The table lists the density and mean nearest-neighbour distance of 16 crystals of space group P-6m2 that contain silver, calculated with r2SCAN in VASP 6.6.1. Unlike the other columns, the mean atomic mass comes from the formula alone, not from the calculations.

```
crystal    density (g/cm³)  mean nearest-neighbour distance (Å)  mean atomic mass (u)
Cs6CuAgO2            4.132                                3.065                 100.1
LiAl2AgO4            4.665                                1.878                  29.1
TiAl2Ag              5.343                                2.791                  52.4
Al2CuAg              6.256                                2.628                  56.3
SrAg4CS              6.327                                2.368                  80.5
Al2NiAg              6.407                                2.531                  55.1
Ag2SiPbO4            6.913                                2.020                  64.4
Ag2GePbO4            7.299                                2.080                  69.9
Ag2BC                7.416                                2.055                  59.6
Ag2SnPbO4            7.506                                2.170                  75.7
Mg2Cd3Ag3            7.784                                2.959                  88.7
Zn3Ag                8.406                                2.695                  76.0
InNi2Ag              8.737                                2.574                  85.0
InAg3                9.657                                2.900                 109.6
Ni3Ag3Sn2            9.752                                2.709                  92.1
In2Ag3Au3           12.901                                2.933                 143.0
```

In most cases, a crystal with a higher mean atomic mass also shows a larger mean nearest-neighbour distance. The tendency does not hold for SrAg4CS and TiAl2Ag. Although SrAg4CS has a higher mean atomic mass (80.5 u against 52.4 u), its mean nearest-neighbour distance is smaller than that of TiAl2Ag (2.368 Å against 2.791 Å).

A similar mean atomic mass, 75.7 u for Ag2SnPbO4 and 76.0 u for Zn3Ag, does not bring a similar mean nearest-neighbour distance. The values are 2.170 Å and 2.695 Å. The mean nearest-neighbour distance ranges from 1.878 Å for LiAl2AgO4 to 3.065 Å for Cs6CuAgO2.